Calculations were carried out with Quantum ESPRESSO at the PBE level for 8 crystals of space group Pmma. The formation energy and band gap obtained are listed below. The mean atomic mass was determined from the formula of each crystal, not from the calculations.

| crystal | formation energy (eV/atom) | band gap (eV) | mean atomic mass (u) |
|---|---|---|---|
| PtW | -0.25 | 0.00 | 189.5 |
| IrMo | -0.33 | 0.00 | 144.1 |
| TiTaRu2 | -0.53 | 0.00 | 107.7 |
| ScTaPb2S6 | -0.94 | 0.51 | 83.3 |
| NbVSe4 | -0.42 | 0.00 | 76.6 |
| LaHfNO2 | -2.69 | 1.39 | 72.7 |
| LaZrNO2 | -2.62 | 1.42 | 55.2 |
| LaTiNO2 | -2.66 | 0.87 | 46.6 |

The series LaTiNO2 0.87 eV, LaZrNO2 1.42 eV, LaHfNO2 1.39 eV, where one element is successively replaced by the one below it in the same group, shows no steady trend in the band gap. Where the band gap is larger, the formation energy is mostly lower.

A departure from this tendency is seen for LaZrNO2 and LaHfNO2. Although the band gap of LaZrNO2 (1.42 eV) is larger than that of LaHfNO2 (1.39 eV), its formation energy is higher, at -2.62 eV/atom against -2.69 eV/atom. The 3 crystals that contain lanthanum have a mean band gap of 1.23 eV, while the mean for the others is 0.10 eV.

As a rule, smaller band gaps are calculated with PBE than are measured.